For 7 crystals of space group P4/mmm, formation energy, density and volume per atom were computed with PBEsol, using VASP, and are collected below. Mean atomic mass comes from the chemical formula, not from the calculations.

| crystal | mean atomic mass (u) | formation energy (eV/atom) | density (g/cm³) | volume per atom (Å³) |
|---|---|---|---|---|
| RuMoN2 | 56.26 | 0.2051 | 9.5 | 9.79 |
| Sc4AlGaN6 | 30.05 | −1.5717 | 4.7 | 10.55 |
| BaSr2Sn4PbO12 | 59.33 | −2.0957 | 7.2 | 13.63 |
| Mn2ZnAg | 70.78 | 0.2117 | 8.3 | 14.10 |
| InCuPd2 | 97.80 | −0.4054 | 10.9 | 14.97 |
| MgPb3O4 | 88.74 | −1.3270 | 8.8 | 16.68 |
| La4BiSbO4 | 95.04 | −2.7632 | 7.0 | 22.56 |

Looking down the volume per atom column, the values run from 9.79 Å³ for RuMoN2 to 22.56 Å³ for La4BiSbO4. There is a general tendency for a higher mean atomic mass to come with a larger volume per atom. An exception is RuMoN2 against Sc4AlGaN6. Its mean atomic mass is higher (56.26 u against 30.05 u), yet its volume per atom is smaller (9.79 Å³ against 10.55 Å³). Those that contain oxygen, 3 in number, average a volume per atom of 17.62 Å³. For the other crystals the mean is 12.35 Å³.